# Density, minimum direct gap and volume per atom in crystals of space group Cmc2_1

What follows is a table of density, minimum direct gap and volume per atom for 11 crystals of space group Cmc2_1, all of it calculated with rev-vdW-DF2 in VASP.

```
crystal  density (g/cm³)  minimum direct gap (eV)  volume per atom (Å³)
SnPbO2             8.147                    1.709                  18.2
GePbO2             7.825                    1.782                  16.5
HfGeTe4            7.185                    0.262                  29.3
CdSnO2             7.132                    1.267                  15.3
ZnSnO2             6.513                    1.331                  13.8
SnTe               6.382                    0.667                  32.0
ZnGeO2             5.927                    2.046                  11.9
AsN                4.969                    1.708                  14.9
GeO                4.882                    2.256                  15.1
GaInS3             4.138                    1.654                  22.5
H2O                1.027                    5.495                   9.7
```

As a rule of thumb, the volume per atom and the minimum direct gap pull in opposite directions here: where the volume per atom is larger, the minimum direct gap tends to be smaller. The tendency does not hold for GePbO2 compared with ZnSnO2. Although the volume per atom of GePbO2 is larger (16.5 Å³ against 13.8 Å³), its minimum direct gap, 1.782 eV, is larger than the 1.331 eV of ZnSnO2. The minimum direct gaps range from 0.262 eV for HfGeTe4 up to 5.495 eV for H2O. Splitting the table in two, I get a mean minimum direct gap of 2.269 eV for the 7 crystals that contain oxygen and of 1.073 eV for the rest.